## Crystals of three elements: shear modulus and maximum zone-centre phonon frequency without LO shift

Calculations with SevenNet-0 in SevenNet gave the shear modulus and maximum zone-centre phonon frequency without LO shift listed here. The table holds 9 crystals of three elements. Note on the mass column: it is taken from the formula, not from the calculations.

| crystal | shear modulus (GPa) | max. phonon at Γ, no LO shift (cm⁻¹) | mean atomic mass (u) |
|---|---|---|---|
| LiLaSb2 (P4/nmm) | 21.6 | 323.4 | 97.34 |
| ZnSnO3 (C2/m) | 42.0 | 630.8 | 46.42 |
| HfGe5N8 (F-43m) | 80.0 | 891.2 | 46.69 |
| Li3IrN (Pm-3m) | 19.0 | 806.0 | 45.41 |
| Zn4TeSe3 (Cm) | 18.7 | 185.7 | 78.25 |
| NiPt3Si4 (Pm) | 34.6 | 358.6 | 94.53 |
| Li2Au3Sn (C2/m) | 10.9 | 296.4 | 120.58 |
| Mn2CdO4 (I4_1/a) | 33.6 | 604.1 | 40.90 |
| AlInAu (half-Heusler) | 9.2 | 158.6 | 112.92 |

- The maximum zone-centre phonon frequency without LO shift ranges from 158.6 cm⁻¹ for AlInAu to 891.2 cm⁻¹ for HfGe5N8.
- Crystals with a higher shear modulus mostly have a higher maximum zone-centre phonon frequency without LO shift as well.
- Compare NiPt3Si4 with Li3IrN. NiPt3Si4 has the higher shear modulus: 34.6 GPa against 19.0 GPa. Its maximum zone-centre phonon frequency without LO shift is lower, though: 358.6 cm⁻¹ against 806.0 cm⁻¹.
- Li3IrN and Zn4TeSe3 have nearly the same shear modulus: 19.0 GPa and 18.7 GPa. Their maximum zone-centre phonon frequency without LO shift differs clearly: 806.0 cm⁻¹ against 185.7 cm⁻¹.